## Calculated mean nearest-neighbour distance and degree of spin polarisation near the Fermi level for crystals that contain manganese

For 12 crystals that contain manganese the calculated mean nearest-neighbour distance and degree of spin polarisation near the Fermi level are given below. The calculations used PBE and were run in VASP. Unlike the other columns, the mean atomic mass is taken from the formula rather than calculated.

| crystal | structure | mean atomic mass (u) | mean nearest-neighbour distance (Å) | degree of spin polarisation (%) |
|---|---|---|---|---|
| Mn2Ni2N | Cmmm | 48.3 | 1.9322 | 25.6 |
| MnFeCo2 | Immm | 57.2 | 2.4451 | 4.9 |
| Mn3CoNiPd | P4mm | 64.8 | 2.5464 | 10.2 |
| ScMnIn2Ni4 | R-3m | 70.5 | 2.6166 | 22.1 |
| MnCoPd | P3m1 | 73.4 | 2.5366 | 56.6 |
| Mn2Sb | P4/nmm | 77.2 | 2.6861 | 43.8 |
| Mn3NiPdPt | Pmm2 | 87.5 | 2.6404 | 37.7 |
| MnFeW4B4 | P4/m | 88.9 | 2.1371 | 19.4 |
| Mn2ZnPt | P4mm | 92.6 | 2.6408 | 47.9 |
| MnCoSn4 | I422 | 98.1 | 2.7722 | 28.4 |
| Mn3Fe2Pt3 | P-4m2 | 107.7 | 2.6595 | 23.7 |
| LaMnPb2 | I4/mmm | 152.1 | 3.1145 | 19.1 |

The degree of spin polarisation near the Fermi level is highest for MnCoPd, with 56.6 %, and lowest for MnFeCo2, with 4.9 %. Sorting by mean nearest-neighbour distance does not bring the degrees of spin polarisation near the Fermi level into any recognisable order. Averaged over the 3 crystals that contain iron, the degree of spin polarisation near the Fermi level is 16.0 %. For the rest it is 32.4 %. With mean nearest-neighbour distances of 2.6408 Å and 2.6595 Å, Mn2ZnPt and Mn3Fe2Pt3 are close in mean nearest-neighbour distance, yet the degree of spin polarisation near the Fermi level is 47.9 % for Mn2ZnPt and 23.7 % for Mn3Fe2Pt3.